The density and mean nearest-neighbour distance were calculated for 7 crystals of space group Fm-3m. The method is MACE-MPA-0. The program is MACE 0.3.16. The mean atomic mass comes from the formula, not from the calculations. Whether all of these crystals can be made is not settled by these calculations. Some are only on paper.

```
crystal    density (g/cm³)  mean atomic mass (u)  mean nearest-neighbour distance (Å)
InBiH6                 4.2                    41                               1.9639
Ba2ZnSO6               6.2                    47                               1.9939
MnNi6O8                5.8                    36                               2.0341
NaSr2IO6               5.0                    42                               2.1280
Sr2CrReO6              6.8                    51                               2.1405
Ba2ZnTeO6              6.6                    56                               2.1847
KTl2MoF6               5.5                    66                               2.3879
```

Crystals with a higher mean atomic mass mostly have a larger mean nearest-neighbour distance. One exception is InBiH6. It has a higher mean atomic mass than MnNi6O8 (41 u against 36 u), but a smaller mean nearest-neighbour distance (1.9639 Å against 2.0341 Å). The mean nearest-neighbour distance ranges from 1.9639 Å for InBiH6 to 2.3879 Å for KTl2MoF6.